Computed shear modulus, elastic constant C12 and longitudinal speed of sound for a set of crystals of space group F-43m

Using MACE-MPA-0 calculations run in MACE 0.3.16, the shear modulus, elastic constant C12 and longitudinal speed of sound were determined for 10 crystals of space group F-43m. The results are shown below.

| crystal | shear modulus (GPa) | C12 (GPa) | longitudinal speed of sound (km/s) |
|---|---|---|---|
| Mg4ZrSnO8 | 59.91 | 109 | 7.0 |
| KBaHfNbO6 | 98.06 | 85 | 6.8 |
| FeCo4CuS8 | 57.60 | 87 | 6.5 |
| TiAlCo4 | 71.97 | 156 | 6.4 |
| FeNi4CuS8 | 47.81 | 75 | 6.0 |
| LaNbAlPbO6 | 58.78 | 140 | 6.0 |
| Al4FeHgS8 | 33.17 | 73 | 5.8 |
| TiTaRuW | 77.95 | 218 | 5.3 |
| AlAgRhRu | 50.59 | 137 | 4.9 |
| BaHfAl4 | 36.41 | 51 | 4.7 |

In these crystals, a higher elastic constant C12 generally goes along with a higher shear modulus. A counterexample is provided by LaNbAlPbO6, whose elastic constant C12 of 140 GPa is higher than the 85 GPa of KBaHfNbO6, while its shear modulus of 58.78 GPa is lower than that of KBaHfNbO6, which is 98.06 GPa. Taking the 3 crystals that contain iron as one group, their mean shear modulus comes to 46.19 GPa, against 64.81 GPa for all other crystals in the table.